## Maximum zone-centre phonon frequency without LO shift, volume per atom and minimum optical phonon frequency of crystals that contain zinc

Maximum zone-centre phonon frequency without LO shift, volume per atom and minimum optical phonon frequency of 12 crystals that contain zinc, from CHGNet 0.3.0 calculations in the chgnet package.

| crystal | max. phonon at Γ, no LO shift (cm⁻¹) | volume per atom (Å³) | min. optical phonon at Γ (cm⁻¹) |
|---|---|---|---|
| LaScZnO4 (I4mm) | 732 | 12.91 | −227.38 |
| TiZnO3 (Imma) | 737 | 10.47 | −223.46 |
| Zn4Se3S (Pm-3m) | 120 | 18.51 | −104.91 |
| ZnS (NiAs type) | 242 | 16.78 | −101.34 |
| BaSrZnO3 (Imm2) | 426 | 16.83 | −35.20 |
| ZnCdTe2 (P3m1) | 127 | 32.66 | 17.01 |
| ZnCdTe2 (P-4m2) | 127 | 32.79 | 25.25 |
| Mn4ZnO8 (C2/m) | 505 | 11.90 | 38.38 |
| ZnIn (WC type) | 118 | 22.24 | 43.59 |
| ZnS (P6_3mc) | 275 | 20.24 | 49.87 |
| MgZnW2O8 (P2) | 803 | 11.52 | 74.18 |
| LiZnN (half-Heusler) | 357 | 9.96 | 253.24 |

ZnCdTe2 (P-4m2) has the largest volume per atom (32.79 Å³), and LiZnN has the smallest volume per atom (9.96 Å³). Mostly, a crystal with a larger volume per atom has a lower maximum zone-centre phonon frequency without LO shift. Against the trend, LaScZnO4 has a larger volume per atom than LiZnN, 12.91 Å³ against 9.96 Å³, while its maximum zone-centre phonon frequency without LO shift of 732 cm⁻¹ is higher than the 357 cm⁻¹ of LiZnN. ZnCdTe2 (P-4m2) and ZnIn are a further exception: ZnCdTe2 (P-4m2) has the larger volume per atom (32.79 Å³ against 22.24 Å³), yet its maximum zone-centre phonon frequency without LO shift is higher (127 cm⁻¹ against 118 cm⁻¹). In this table, a negative phonon frequency stands for an imaginary one, which shows that the structure is unstable as given.